# Computed elastic constant C13 and elastic constant C33 for a set of crystals that contain fluorine

The following table reports calculated elastic constant C13 and elastic constant C33 for 11 crystals that contain fluorine, obtained with PBEsol in VASP.

```
crystal      structure  C13 (GPa)  C33 (GPa)
K2PdF4          P4/mmm      13.11       41.6
Rb2CaZnF6       P4/mmm      32.57      124.1
Ag2ClF          P4/mmm      49.69      120.6
SrAlS2F         P4/mmm      42.87      169.9
BaSrCu2S2F2       P4mm      54.60      102.9
LaMg2Te3F        P-6m2      33.07       99.5
K4HF3           P4/mmm      11.69       58.5
AlCdS2F         P4/mmm      36.46      239.6
CsGeI2F         P4/mmm      15.88       73.2
SrZnAsF         P4/nmm      38.18       79.6
KBrF4           I4/mcm      17.69       37.0
```

The elastic constant C13 ranges from 11.69 GPa for K4HF3 to 54.60 GPa for BaSrCu2S2F2. For the majority of entries, a crystal whose elastic constant C13 is higher than that of another also has a higher elastic constant C33. Comparing BaSrCu2S2F2 and AlCdS2F shows a deviation from this behaviour, since BaSrCu2S2F2 combines a higher elastic constant C13 (54.60 GPa against 36.46 GPa) with an elastic constant C33 that is lower (102.9 GPa against 239.6 GPa). The 3 crystals that contain potassium have a mean elastic constant C13 of 14.16 GPa, compared with 37.91 GPa for the remaining crystals.